The table lists the maximum gap near the Fermi level and change in volume per atom of 11 point defects in crystals that contain oxygen, all calculated with PBEsol in SIESTA.

| crystal | crystal structure | defect | max. gap near the Fermi level (eV) | change in volume (%) |
|---|---|---|---|---|
| Ag4SO | P-43m | N-doped, cell of 24 atoms | 0.78 | -0.533 |
| ZrSnO4 | Cmmm | Sb-doped, cell of 24 atoms | 1.02 | 1.186 |
| YBi2ClO4 | P4/mmm | 12.5% Cd | 1.49 | -0.611 |
| Ta2O5 | Pmmn | 6.25% Sb | 2.04 | 0.281 |
| Na3BrO | Pm-3m | 25% S | 2.22 | -1.538 |
| LiScBi2O7 | C2 | 14.3% N | 2.30 | 1.287 |
| Ba2H3NO6 | P-62m | Sr-doped, cell of 24 atoms | 2.33 | -3.680 |
| KBrO3 | R3m | 14.3% Ba | 2.73 | -2.982 |
| SiO2 | P6_322 | Br-doped, cell of 36 atoms | 2.85 | -0.259 |
| ScTaO4 | I-4m2 | 5% F | 2.95 | 0.735 |
| Ba2LaNbO6 | C2/m | Cl-doped, cell of 30 atoms | 3.14 | 3.306 |

Whether the maximum gap near the Fermi level is high or low tells little about the change in volume per atom of these crystals. Of the crystals in the table, Cl-doped Ba2LaNbO6 has the largest change in volume per atom, at 3.306 %, and Sr-doped Ba2H3NO6 the smallest, at -3.680 %. LiScBi2O7 with 14.3% N and Sr-doped Ba2H3NO6 are close in maximum gap near the Fermi level, at 2.30 eV and 2.33 eV, yet distinctly apart in change in volume per atom, at 1.287 % and -3.680 %.